Point defects in crystals that contain hafnium and their outward shift of the neighbours and maximum shift of a host atom

Calculations with r2SCAN, run in the unnamed code, provide the outward shift of the neighbours and maximum shift of a host atom of the 9 point defects in crystals that contain hafnium listed below.

| crystal | crystal structure | defect | mean outward shift of neighbours (Å) | max. shift of a host atom (Å) |
|---|---|---|---|---|
| Hf3NbCo8 | R3m | Hf vacancy (next to 12 Co, 1 Hf and 3 Nb), cell of 35 atoms | -0.084 | 0.433 |
| Zr2HfSiO8 | Cmmm | Hf vacancy, cell of 47 atoms | 0.162 | 0.298 |
| Hf2Ti5N7 | C2/m | Hf vacancy, cell of 27 atoms | 0.070 | 0.196 |
| Hf6Al2CN | C2/m | Al-on-Hf antisite (next to 1 C and 1 N), cell of 30 atoms | 0.011 | 0.149 |
| HfTi2NbN4 | C2/m | Hf-on-Ti antisite, cell of 32 atoms | 0.029 | 0.118 |
| ZrHfTi2N2 | Cmmm | Hf vacancy, cell of 23 atoms | 0.057 | 0.102 |
| Hf5NbC6 | P-3m1 | Hf vacancy (site 3 of 3), cell of 47 atoms | 0.084 | 0.097 |
| HfB2 | P6/mmm | B vacancy, cell of 53 atoms | 0.074 | 0.074 |
| ZrHfC2 | R-3m | Zr-on-Hf antisite, +1% biaxial strain in the (0001) plane, cell of 32 atoms | 0.014 | 0.014 |

In these data the outward shift of the neighbours shows no consistent dependence on the maximum shift of a host atom. Among the crystals in the table, the Hf vacancy in Zr2HfSiO8 has the largest outward shift of the neighbours, at 0.162 Å, while the Hf vacancy in Hf3NbCo8 has the smallest, at -0.084 Å.